**Table of ionisation energy, mean nearest-neighbour distance, electron affinity and band gap for films that contain antimony**

For 14 films that contain antimony, ionisation energy, mean nearest-neighbour distance, electron affinity and band gap were computed with PBEsol, using VASP 6.6.1, and are collected below.

| crystal | crystal structure | film | ionisation energy (eV) | mean nearest-neighbour distance (Å) | electron affinity (eV) | band gap (eV) |
|---|---|---|---|---|---|---|
| CaMg2Sb2(0001) | P-3m1 | 22.4 Å | 3.877 | 2.89 | 2.879 | 1.0 |
| BaCd2Sb2(10-11) | P-3m1 | 3.7 Å | 3.957 | 2.93 | 3.320 | 0.6 |
| InSb(10-10) | wurtzite | 8.0 Å | 4.602 | 2.79 | 3.941 | 0.7 |
| LiSbTe2(11-20) | P-3m1 | 8.5 Å | 4.710 | 2.79 | 4.126 | 0.6 |
| Al2GaSb3(11-20) | P3m1 | 8.7 Å | 4.772 | 2.65 | 4.168 | 0.6 |
| OsSbSe(010) | P2_1/c | 12.6 Å | 4.780 | 2.48 | 4.580 | 0.2 |
| GaInSb2(100) | Pmn2_1 | 8.9 Å | 4.798 | 2.68 | 3.853 | 0.9 |
| Al3Ga2Sb4P(11-20) | R3m | 8.5 Å | 4.860 | 2.56 | 4.199 | 0.7 |
| Al6Sb3As2P(010) | Cm | 12.5 Å | 4.962 | 2.48 | 4.369 | 0.6 |
| GaAlSb2(11-20) | P3m1 | 6.5 Å | 4.997 | 2.64 | 4.608 | 0.4 |
| Al2GaInSb4(11-20) | R3m | 4.4 Å | 4.998 | 2.64 | 3.799 | 1.2 |
| Ga3InSbAs3(010) | Cm | 4.2 Å | 5.118 | 2.46 | 3.721 | 1.4 |
| Al6SbAs5(10-10) | P31m | 18.3 Å | 5.154 | 2.46 | 3.923 | 1.2 |
| Sb2O3(001) | Pccn | 10.8 Å | 5.327 | 2.01 | 3.452 | 1.9 |

Crystals with a larger electron affinity tend to have a smaller band gap, though not in every case. An exception is Al6SbAs5(10-10) against BaCd2Sb2(10-11). Its electron affinity is larger (3.923 eV against 3.320 eV), yet its band gap is larger (1.2 eV against 0.6 eV).

Also off the trend are Ga3InSbAs3(010) and CaMg2Sb2(0001). The electron affinity of Ga3InSbAs3(010) is larger (3.721 eV against 2.879 eV), while its band gap is larger than that of CaMg2Sb2(0001) (1.4 eV against 1.0 eV). Of all entries, Sb2O3(001) comes out with the largest band gap (1.9 eV) and OsSbSe(010) with the smallest band gap (0.2 eV).